We calculated the density of states near the Fermi level, product of resistivity and mean free path and electron mean free path at 300 K for 17 crystals that contain lanthanum, using r2SCAN in the unnamed plane-wave code, and collected the results in the table that follows.

| crystal | structure | DOS within 0.2 eV of the Fermi level (states/eV per atom) | resistivity × mean free path (×10⁻¹⁶ Ω m²) | electron mean free path at 300 K (nm) |
|---|---|---|---|---|
| LaPt2 | cubic Laves | 0.353 | 25.2 | 10.02 |
| LaRh2Ge2 | I4/mmm | 0.499 | 16.6 | 8.51 |
| LaH2 | fluorite | 0.305 | 17.4 | 8.10 |
| LaCo2Ge2 | I4/mmm | 0.704 | 14.9 | 8.05 |
| La3InO | Pm-3m | 0.628 | 18.7 | 7.94 |
| La3Sb2S | P-3m1 | 0.362 | 32.4 | 7.01 |
| La3GaO | Pm-3m | 0.600 | 17.4 | 6.47 |
| LaGa3Pt | I4mm | 0.422 | 15.0 | 6.37 |
| LaTe | rock salt | 0.694 | 14.2 | 4.87 |
| La3ScO | Pm-3m | 0.909 | 13.1 | 4.63 |
| La2SiGe | Amm2 | 0.820 | 18.5 | 3.20 |
| LaMg | CsCl type | 1.032 | 15.9 | 2.92 |
| La3ZrO | Pm-3m | 0.945 | 14.4 | 2.87 |
| LaGa2 | I4_1/amd | 0.604 | 16.7 | 2.76 |
| La3SnO | Pm-3m | 0.933 | 11.0 | 2.74 |
| La2AlSi | Amm2 | 0.859 | 19.8 | 2.67 |
| La2InSi | Amm2 | 0.939 | 20.8 | 2.27 |

If you run down the column, LaPt2 has the longest electron mean free path at 300 K at 10.02 nm, and La2InSi has the shortest at 2.27 nm. If you sort by density of states near the Fermi level, the electron mean free paths at 300 K tend to drop as you go, so a higher density of states near the Fermi level mostly goes with a shorter electron mean free path at 300 K.

An exception is LaCo2Ge2: its density of states near the Fermi level is higher than that of LaGa3Pt (0.704 states/eV per atom against 0.422 states/eV per atom), yet its electron mean free path at 300 K is longer (8.05 nm against 6.37 nm). For LaCo2Ge2 and LaTe the density of states near the Fermi level barely differs (0.704 states/eV per atom, 0.694 states/eV per atom), whereas the electron mean free path at 300 K clearly does (8.05 nm, 4.87 nm).